Outward shift of the neighbours, defect formation energy and maximum shift of a host atom of cadmium vacancies in crystals that contain tellurium

For 12 cadmium vacancies in crystals that contain tellurium, the table reports the outward shift of the neighbours, defect formation energy and maximum shift of a host atom, computed at the PET-OMAD-S level in UPET 0.3.1.

| crystal | crystal structure | defect | mean outward shift of neighbours (Å) | defect formation energy (eV) | max. shift of a host atom (Å) |
|---|---|---|---|---|---|
| Cd5HgTe3S3 | Pm | Cd vacancy (site 2 of 5), cell of 23 atoms | -0.34 | 2.215 | 1.30 |
| ZnCdHgTe3 | Imm2 | Cd vacancy, cell of 29 atoms | -0.33 | 2.006 | 0.38 |
| MgZnCdHgTe4 | I-4 | Cd vacancy, cell of 31 atoms | -0.29 | 2.177 | 0.30 |
| Zn3BeCd4Te8 | Pm | Cd vacancy (site 4 of 4), cell of 31 atoms | -0.29 | 1.927 | 0.37 |
| CdHg2Te3 | P3m1 | Cd vacancy, cell of 23 atoms | -0.28 | 2.151 | 0.38 |
| Zn5Cd5Te8S2 | Cm | Cd vacancy (site 4 of 5), cell of 39 atoms | -0.27 | 1.905 | 0.32 |
| ZnCd4Te5 | R3m | Cd vacancy (site 4 of 4), cell of 29 atoms | -0.26 | 2.305 | 0.27 |
| Zn4Cd4Te7S | Cm | Cd vacancy (site 3 of 4), cell of 31 atoms | -0.26 | 2.000 | 0.37 |
| MgCd4Te4Se | Cm | Cd vacancy (site 2 of 4), cell of 29 atoms | -0.24 | 2.500 | 0.38 |
| Cd8Te3Se5 | Cm | Cd vacancy (site 7 of 8), cell of 31 atoms | -0.21 | 2.574 | 0.31 |
| Cd3Te2Se | Pm | Cd vacancy (site 6 of 6), cell of 23 atoms | -0.19 | 2.613 | 0.27 |
| Cd3TeSeS | P3m1 | Cd vacancy (next to 3 S and 1 Se), cell of 23 atoms | -0.09 | 3.077 | 0.28 |

A larger outward shift of the neighbours goes, for most of the crystals, with a higher defect formation energy. One case that departs from this is the Cd vacancy in Zn5Cd5Te8S2, whose outward shift of the neighbours of -0.27 Å exceeds the -0.34 Å of the Cd vacancy in Cd5HgTe3S3, while its defect formation energy of 1.905 eV is lower than the 2.215 eV of the Cd vacancy in Cd5HgTe3S3. The defect formation energy ranges from 1.905 eV for the Cd vacancy in Zn5Cd5Te8S2 to 3.077 eV for the Cd vacancy in Cd3TeSeS.

The energies listed refer to neutral defects, for which atoms are exchanged with the pure elements.